Calculations with PBE in SIESTA yield the work function and density of states near the Fermi level of the 7 films with (0001) faces in the table. The geometries come from an earlier relaxation with PBEsol.

| crystal | crystal structure | film | work function (eV) | DOS within 0.2 eV of the Fermi level (states/eV per atom) |
|---|---|---|---|---|
| Y(0001) | – | 11 Å, Y at the surface | 2.5 | 2.2 |
| Lu(0001) | hcp | 13.4 Å | 2.7 | 2.0 |
| Ni3Sn(0001) | P6_3/mmc | 4.2 Å | 4.5 | 1.4 |
| Ti(0001) | P6/mmm | 10.3 Å | 2.9 | 1.3 |
| Mo2As2O(0001) | R-3m | 6.3 Å | 4.5 | 1.0 |
| NbSi2(0001) | P6_222 | 8.8 Å | 3.8 | 0.8 |
| InCu3O2(0001) | R-3m | 9.8 Å | 4.6 | 0.1 |

No crystal in the table exceeds the work function of InCu3O2(0001) (4.6 eV), and none falls below that of Y(0001) (2.5 eV). A larger work function mostly goes with a lower density of states near the Fermi level. The tendency does not hold for Ni3Sn(0001) and NbSi2(0001): the work function of Ni3Sn(0001) is larger (4.5 eV against 3.8 eV), but its density of states near the Fermi level, 1.4 states/eV per atom, is higher than that of NbSi2(0001), 0.8 states/eV per atom.